# Crystals that contain nickel: formation energy, density of states near the Fermi level, Fermi velocity and volume per atom

Below are 9 crystals that contain nickel. For each, formation energy, density of states near the Fermi level, Fermi velocity and volume per atom were computed with PBEsol in VASP.

| crystal | formation energy (eV/atom) | DOS within 0.2 eV of the Fermi level (states/eV per atom) | mean Fermi velocity (×10⁵ m/s) | volume per atom (Å³) |
|---|---|---|---|---|
| AlCoNi (half-Heusler) | 0.0558 | 1.666 | 1.7 | 13.301 |
| Ni2CuIr (Pmmm) | 0.0465 | 1.411 | 2.0 | 11.658 |
| NiCuRu (P3m1) | 0.1749 | 1.141 | 3.1 | 11.911 |
| Ni2BrN (P-4m2) | 0.1240 | 0.707 | 2.3 | 14.537 |
| Ni2PI (R-3m) | -0.2010 | 0.669 | 3.9 | 15.579 |
| ZnNiTe2 (P-3m1) | -0.1175 | 0.580 | 6.1 | 20.082 |
| NiPtSi (I-4m2) | -0.6335 | 0.498 | 5.8 | 13.741 |
| NiCuPdSn (F-43m) | -0.1667 | 0.492 | 7.1 | 14.167 |
| AlNiCuAg (F-43m) | -0.1533 | 0.398 | 8.5 | 13.032 |

The formation energy of NiCuRu is the highest here, at 0.1749 eV/atom. That of NiPtSi is the lowest, at -0.6335 eV/atom. Where the formation energy is higher, the density of states near the Fermi level is mostly higher too.

One exception is NiCuRu. Its formation energy is higher than that of AlCoNi, 0.1749 eV/atom against 0.0558 eV/atom. Yet its density of states near the Fermi level is lower, 1.141 states/eV per atom against 1.666 states/eV per atom. Here too the tendency fails. The formation energy of Ni2BrN (0.1240 eV/atom) is higher than that of Ni2CuIr (0.0465 eV/atom), but the density of states near the Fermi level of Ni2BrN (0.707 states/eV per atom) is lower than that of Ni2CuIr (1.411 states/eV per atom).